Density and lattice parameter a for crystals of space group I4/mcm that contain lead

Calculated values of density and lattice parameter a follow for 9 crystals of space group I4/mcm that contain lead. Method: PET-OMat-S. Program: UPET 0.3.1.

\begin{tabular}{lrr}
\hline
crystal & density (g/cm³) & a (Å) \\
\hline
KPb2Br5 & 5.224 & 8.5267 \\
CsPbBr3 & 4.580 & 8.3104 \\
CsPbCl3 & 4.038 & 7.9552 \\
CdPbSe2 & 7.620 & 7.6331 \\
HgPbSe2 & 8.951 & 7.6027 \\
ZnPbSe2 & 7.372 & 7.5605 \\
PdPb2 & 11.768 & 6.9716 \\
RhPb2 & 12.459 & 6.8121 \\
CoPb2 & 12.022 & 6.7669 \\
\hline
\end{tabular}

Crystals with a higher density mostly have a smaller lattice parameter a. One exception: KPb2Br5 has a higher density than CsPbCl3, 5.224 g/cm³ against 4.038 g/cm³, but a larger lattice parameter a, 8.5267 Å against 7.9552 Å. KPb2Br5 has the largest lattice parameter a in the table, at 8.5267 Å, and CoPb2 the smallest, at 6.7669 Å. There is no steady trend in the lattice parameter a across ZnPbSe2 7.5605 Å, CdPbSe2 7.6331 Å, HgPbSe2 7.6027 Å, a series in which one element descends one group.